# Point defects in crystals that contain nitrogen: calculated change in volume per atom and distance to the site's neighbours

For 13 point defects in crystals that contain nitrogen, the change in volume per atom and distance to the site's neighbours were calculated with PBEsol in Quantum ESPRESSO and are given in the table.

```
crystal,crystal structure,defect,change in volume (%),mean distance to neighbours (Å)
Ti4AlN3,P6_3/mmc,25% Ga,-0.26,2.861
Ti8Al4CN3,P-3m1,16.7% O,-0.16,2.103
Al2PN,P3m1,25% Si,-0.02,2.347
TaNbN2,Pmm2,6.25% O,0.11,2.242
MoN,P6_3/mmc,25% W,0.53,2.121
Ge2SiN4,R3m,6.25% C,0.98,1.959
Sc3InN4,Pm-3m,12.5% C,1.17,2.276
Al3BN4,P-42m,"Si-doped, +2.4% biaxial strain in the (001) plane, cell of 32 atoms",1.37,1.745
Hf2Nb2PC2N,I4/mmm,"F-doped, cell of 32 atoms",1.52,2.503
HfCr3N4,Pm-3m,"Zr-doped, cell of 32 atoms",1.76,2.219
Hf4C3N,Cmmm,"S-doped, cell of 32 atoms",2.68,2.448
Ga3InN4,P3m1,16.7% Sn,5.06,2.165
HfN,rock salt,25% Sn,5.81,2.292
```

In this set, the change in volume per atom does not follow the distance to the site's neighbours in any clear way. HfN with 25% Sn has the largest change in volume per atom in the set, 5.81 %, while Ti4AlN3 with 25% Ga has the smallest change in volume per atom, -0.26 %. For the 4 crystals that contain hafnium, the mean change in volume per atom is 2.94 %, against 0.98 % for the rest. The distance to the site's neighbours is almost equal for Sc3InN4 with 12.5% C and HfN with 25% Sn, at 2.276 Å and 2.292 Å. Their changes in volume per atom differ clearly, at 1.17 % and 5.81 %.